### Results for crystals that contain oxygen: bulk modulus and maximum zone-centre phonon frequency without LO shift

Using MACE with MACE-MPA-0, I calculated the bulk modulus and maximum zone-centre phonon frequency without LO shift of 11 crystals that contain oxygen, as listed below.

| crystal | structure | bulk modulus (GPa) | max. phonon at Γ, no LO shift (cm⁻¹) |
|---|---|---|---|
| W2TeO9 | Cmmm | 148.58 | 912.8 |
| YTaO4 | P2_1 | 157.40 | 761.3 |
| Sr2HfMnO6 | P4/mmm | 149.32 | 716.1 |
| Sc2AlBiO6 | R32 | 134.66 | 690.3 |
| ScFeO3 | R32 | 172.56 | 596.0 |
| BaRu2PbO6 | P4/mmm | 164.01 | 591.3 |
| Mg3CO | Cmme | 77.76 | 569.9 |
| ZnCdSnO4 | Imma | 125.04 | 562.2 |
| ZnCd2HgO4 | P3m1 | 91.00 | 496.9 |
| Rb6PbO5 | I4mm | 32.18 | 494.1 |
| LiInO | P4/mmm | 71.68 | 362.4 |

The lowest bulk modulus belonged to Rb6PbO5 (32.18 GPa) and the highest bulk modulus to ScFeO3 (172.56 GPa). Crystals with a higher maximum zone-centre phonon frequency without LO shift mostly had a higher bulk modulus as well. W2TeO9 and ScFeO3 did not fit this. The maximum zone-centre phonon frequency without LO shift of W2TeO9 was higher (912.8 cm⁻¹ against 596.0 cm⁻¹), but its bulk modulus was lower, 148.58 GPa against 172.56 GPa. A close pair in maximum zone-centre phonon frequency without LO shift was ZnCd2HgO4 and Rb6PbO5, at 496.9 cm⁻¹ and 494.1 cm⁻¹. Their bulk modulus was not close at all: 91.00 GPa and 32.18 GPa.